Listed below are 12 point defects in crystals that contain silver together with their distance to the site's neighbours and change in volume per atom, as calculated in UPET 0.3.1 at the PET-OMat-S level.

```
crystal,crystal structure,defect,mean distance to neighbours (Å),change in volume (%)
Mg2InAgS4,I-42m,5% Bi,2.831,2.23
In3Ag5,P-3m1,"Zn-doped, cell of 32 atoms",2.965,-0.43
Cu5AgSn2,Amm2,10% Au,2.854,3.61
AgPt3,Cu3Au type,"Pd-doped, cell of 32 atoms",2.828,-0.05
Ag2HgGeTe3S,Cm,"As-doped, cell of 32 atoms",2.521,-0.65
Mg6InAg,P4/mmm,"Au-doped, cell of 32 atoms",3.095,-1.56
Cu3Ag3Au2,P4mm,"Pt-doped, cell of 32 atoms",2.748,-0.56
Al2CoAg,P4/mmm,"25% Ge, −2.4% biaxial strain in the (001) plane",2.467,3.23
Co2NiAg,P3m1,25% Cu,2.578,0.57
Mg2CuAgAs2,P-4m2,"Ge-doped, cell of 24 atoms",2.751,0.07
Ag3SBr,R3,25% Se,2.754,0.16
AgBS2,I-42d,12.5% Pb,2.778,2.08
```

The change in volume per atom ranges from −1.56 % for Au-doped Mg6InAg up to 3.61 % for Cu5AgSn2 with 10% Au. Across the table, the distance to the site's neighbours does not follow the change in volume per atom in any clear way.